Using SIESTA 5.4.2 with AM05, I obtained the product of resistivity and mean free path, Drude plasma energy and Fermi velocity of 7 crystals with the fcc structure, listed in the table below.

<table>
<tr><th>crystal</th><th>resistivity × mean free path (×10⁻¹⁶ Ω m²)</th><th>Drude plasma energy (eV)</th><th>mean Fermi velocity (×10⁵ m/s)</th></tr>
<tr><td>Al</td><td>5.0</td><td>12.363</td><td>14.801</td></tr>
<tr><td>Ag</td><td>8.4</td><td>9.300</td><td>14.545</td></tr>
<tr><td>Cu</td><td>6.5</td><td>9.297</td><td>11.354</td></tr>
<tr><td>Li</td><td>9.4</td><td>6.667</td><td>7.987</td></tr>
<tr><td>Zr</td><td>5.7</td><td>6.841</td><td>5.050</td></tr>
<tr><td>Hf</td><td>5.9</td><td>6.676</td><td>4.880</td></tr>
<tr><td>Ti</td><td>5.4</td><td>5.954</td><td>3.510</td></tr>
</table>

I obtain the highest Fermi velocity for Al, with 14.801 ×10⁵ m/s, and the lowest for Ti, with 3.510 ×10⁵ m/s. There is a general tendency for the Drude plasma energy to be higher when the Fermi velocity is higher. For Li and Zr, the trend is reversed: Li has the higher Fermi velocity of the two (7.987 ×10⁵ m/s and 5.050 ×10⁵ m/s), but the Drude plasma energy of Li (6.667 eV) is lower than that of Zr (6.841 eV). For Al and Ag I obtain nearly equal Fermi velocities (14.801 ×10⁵ m/s and 14.545 ×10⁵ m/s) but distinctly different Drude plasma energies, namely 12.363 eV and 9.300 eV.